Notes on band gaps of crystals that contain gallium

For 9 crystals that contain gallium I calculated the band gaps with HSEsol, using VASP. The results are in the table. The geometries come from an earlier relaxation with PBE. The mean atomic mass in the table is not a calculated result. It follows from the formula. These calculations do not tell me whether all of these crystals can be made. Some of them exist only on paper.

```
crystal     structure  mean atomic mass (u)  band gap (eV)
Sc2GaN3        I4/mmm                 33.61           1.48
GaCuO2       P6_3/mmc                 41.32           2.16
ScAl2GaO6          R3                 26.46           5.88
Ga7Sb3As3P         P1                 79.22           0.80
GaIn2N3         I-4m2                 56.90           0.84
Al3Ga2As5       I-4m2                 59.50           1.73
AlGa2SbP2        P3m1                 58.36           0.34
Sc3GaN4        P4/mmm                 32.58           1.23
Al2GaSb3        P-3m1                 81.49           0.00
```

ScAl2GaO6 has the largest band gap in the table, 5.88 eV, and Al2GaSb3 has the smallest band gap, 0.00 eV. On the whole, the band gap is smaller where the mean atomic mass is higher. An exception is GaCuO2: its mean atomic mass is higher than that of Sc3GaN4 (41.32 u against 32.58 u), yet its band gap is larger (2.16 eV against 1.23 eV). Taking only the 3 crystals that contain scandium, I get a mean band gap of 2.86 eV, against 0.98 eV for all other entries.